## Defect formation energy, maximum shift of a host atom, maximum gap near the Fermi level and outward shift of the neighbours of point defects in crystals that contain aluminium from calculation

Collected here are the defect formation energy, maximum shift of a host atom, maximum gap near the Fermi level and outward shift of the neighbours of 10 point defects in crystals that contain aluminium. None of the values is taken from experiment, since each was obtained in a PBE calculation with Quantum ESPRESSO.

<table>
<tr><th>crystal</th><th>crystal structure</th><th>defect</th><th>defect formation energy (eV)</th><th>max. shift of a host atom (Å)</th><th>max. gap near the Fermi level (eV)</th><th>mean outward shift of neighbours (Å)</th></tr>
<tr><td>GaAlP2</td><td>P-4m2</td><td>P-on-Al antisite, cell of 32 atoms</td><td>3.131</td><td>0.1</td><td>0.8</td><td>0.052</td></tr>
<tr><td>CaAlF5</td><td>C2/c</td><td>F vacancy (site 1 of 3), cell of 27 atoms</td><td>6.646</td><td>0.1</td><td>4.9</td><td>-0.048</td></tr>
<tr><td>AlInCu2O4</td><td>R-3m</td><td>Cu vacancy, cell of 31 atoms</td><td>1.016</td><td>0.1</td><td>1.1</td><td>0.065</td></tr>
<tr><td>AlIn3P4</td><td>Pmm2</td><td>Al-on-In antisite (site 1 of 2), cell of 32 atoms</td><td>-0.730</td><td>0.2</td><td>1.0</td><td>-0.152</td></tr>
<tr><td>AlGaCu2O4</td><td>P2/m</td><td>Ga vacancy, cell of 31 atoms</td><td>5.508</td><td>0.2</td><td>1.9</td><td>0.172</td></tr>
<tr><td>AlN</td><td>zinc blende</td><td>Al vacancy, cell of 53 atoms</td><td>8.826</td><td>0.2</td><td>2.1</td><td>0.220</td></tr>
<tr><td>AlIn2AsP2</td><td>Imm2</td><td>Al vacancy, cell of 29 atoms</td><td>4.402</td><td>0.2</td><td>0.7</td><td>-0.199</td></tr>
<tr><td>Al2O3</td><td>R3m</td><td>Al vacancy (6-fold site), cell of 34 atoms</td><td>10.906</td><td>0.3</td><td>4.0</td><td>0.252</td></tr>
<tr><td>ScAl5N6</td><td>R3</td><td>Al vacancy (site 2 of 3), cell of 23 atoms</td><td>8.695</td><td>0.3</td><td>2.9</td><td>0.303</td></tr>
<tr><td>YSc2AlN4</td><td>P2</td><td>Al-on-Y antisite (site 2 of 2), cell of 32 atoms</td><td>1.773</td><td>0.6</td><td>1.0</td><td>-0.119</td></tr>
</table>

Within the table, the Al vacancy in Al2O3 has the highest defect formation energy, at 10.906 eV, while the Al-on-In antisite in AlIn3P4 has the lowest, at -0.730 eV. The defect formation energy and the maximum gap near the Fermi level broadly rise together: crystals whose defect formation energy is higher usually also have a larger maximum gap near the Fermi level. Not all crystals follow the trend, as the Al vacancy in AlIn2AsP2 and the Cu vacancy in AlInCu2O4 show. The defect formation energy is higher for the Al vacancy in AlIn2AsP2 (4.402 eV versus 1.016 eV), but the maximum gap near the Fermi level of the Al vacancy in AlIn2AsP2, 0.7 eV, is smaller than that of the Cu vacancy in AlInCu2O4, 1.1 eV. A second departure from this tendency appears for the Al vacancy in AlN and the F vacancy in CaAlF5: although the Al vacancy in AlN has the higher defect formation energy (8.826 eV against 6.646 eV), its maximum gap near the Fermi level of 2.1 eV is smaller than the 4.9 eV found for the F vacancy in CaAlF5. For the 3 crystals that contain indium, the mean defect formation energy is 1.563 eV, and for all other crystals in the table it is 6.498 eV. The defects carry no charge, and their energies assume that atoms are exchanged with the pure elements.